## Minimum direct gaps in crystals that contain aluminium

Listed here are 11 crystals that contain aluminium with their minimum direct gaps, as calculated with vdW-DF-cx in Quantum ESPRESSO. The structures used here had been relaxed beforehand with PBE, not with the method of the calculations themselves. The column of mean atomic mass needs no calculation, since the formula fixes it.

| crystal | minimum direct gap (eV) | mean atomic mass (u) |
|---|---|---|
| AlGaIn2N4 (P3m1) | 0.4 | 47.80 |
| Al4SbAs2P (P3m1) | 0.4 | 51.31 |
| AlGaIn2N4 (Pm) | 0.5 | 47.80 |
| YAlIn2N4 (P3m1) | 0.7 | 50.19 |
| AlGaSb2N4 (Pm) | 0.8 | 49.53 |
| AlInB2N4 (R3m) | 0.8 | 27.43 |
| ScAlIn2N4 (P3m1) | 0.9 | 44.70 |
| AlGa3P4 (R3m) | 1.6 | 45.01 |
| Al3InN4 (P-6m2) | 2.0 | 31.47 |
| AlP (wurtzite) | 2.3 | 28.98 |
| GaAlN2 (Cm) | 2.7 | 31.18 |

On the whole, the minimum direct gap is smaller where the mean atomic mass is higher. The tendency does not hold for Al3InN4 and AlInB2N4: with 31.47 u the mean atomic mass of Al3InN4 is higher than the 27.43 u of AlInB2N4, while the minimum direct gap of Al3InN4, 2.0 eV, is larger than that of AlInB2N4, 0.8 eV.